### Fermi velocity and volume per atom for a set of crystals that contain ruthenium

Listed below are the Fermi velocity and volume per atom of 14 crystals that contain ruthenium, as calculated in CP2K 2026.2 with PBE.

| crystal | structure | mean Fermi velocity (×10⁵ m/s) | volume per atom (Å³) |
|---|---|---|---|
| HfRu2Ge | P4/mmm | 2.88 | 15.6 |
| NiRuGe2 | P4/mmm | 3.92 | 13.7 |
| RuRe | P-3m1 | 5.45 | 14.4 |
| HfRuN2 | P4/mmm | 3.35 | 10.9 |
| RuMo | CsCl type | 3.67 | 15.2 |
| NbCoRu2 | P4/mmm | 3.88 | 14.0 |
| AlRu | WC type | 6.04 | 14.2 |
| ScZn2Ru | Heusler | 3.32 | 15.6 |
| CoRuSi2 | P4/mmm | 3.75 | 11.8 |
| TiRuSi2 | P4/mmm | 4.43 | 13.7 |
| LaRu2 | P6/mmm | 3.29 | 23.1 |
| RuW | WC type | 4.98 | 15.0 |
| RuMo | WC type | 4.95 | 14.9 |
| TaRu | P4/mmm | 5.00 | 15.9 |

Among these crystals, the Fermi velocity is highest for AlRu (6.04 ×10⁵ m/s) and lowest for HfRu2Ge (2.88 ×10⁵ m/s). For the crystals considered here, the volume per atom and the Fermi velocity vary largely independently of each other. In volume per atom, RuMo (CsCl type) and RuW are almost equal, at 15.2 Å³ and 15.0 Å³. In Fermi velocity, by contrast, they differ distinctly, at 3.67 ×10⁵ m/s and 4.98 ×10⁵ m/s.